Below you'll find volume per atom and formation energy for 7 crystals of three elements. These are calculated values. I used MACE with MACE-MPA-0+D3(BJ). The mean atomic mass is not a result of the runs. It comes from the formula.

| crystal | structure | mean atomic mass (u) | volume per atom (Å³) | formation energy (eV/atom) |
|---|---|---|---|---|
| InAgS2 | P-4m2 | 71.70 | 24.3 | -0.4737 |
| Mg4TeSe3 | Cm | 57.72 | 27.7 | -1.1307 |
| HfTiO4 | P2_12_12 | 48.39 | 11.3 | -3.4708 |
| CdTiO3 | R-3 | 41.65 | 12.0 | -2.4623 |
| Al2AsP | P3m1 | 39.96 | 21.4 | -0.4958 |
| YScO3 | Pmn2_1 | 36.37 | 11.7 | -3.6376 |
| CaZrO3 | Cmcm | 35.86 | 13.3 | -3.4665 |

Formation energy and volume per atom tend to go together. Where the formation energy is higher, the volume per atom is usually larger too. The trend breaks for InAgS2 and Mg4TeSe3. Their formation energies are -0.4737 eV/atom and -1.1307 eV/atom, their volumes per atom 24.3 Å³ and 27.7 Å³. So InAgS2 has the higher formation energy but a smaller volume per atom. The mean volume per atom is 12.1 Å³ for the 4 crystals that contain oxygen. For all others it is 24.5 Å³. The largest volume per atom in the table belongs to Mg4TeSe3 (27.7 Å³). The smallest belongs to HfTiO4 (11.3 Å³).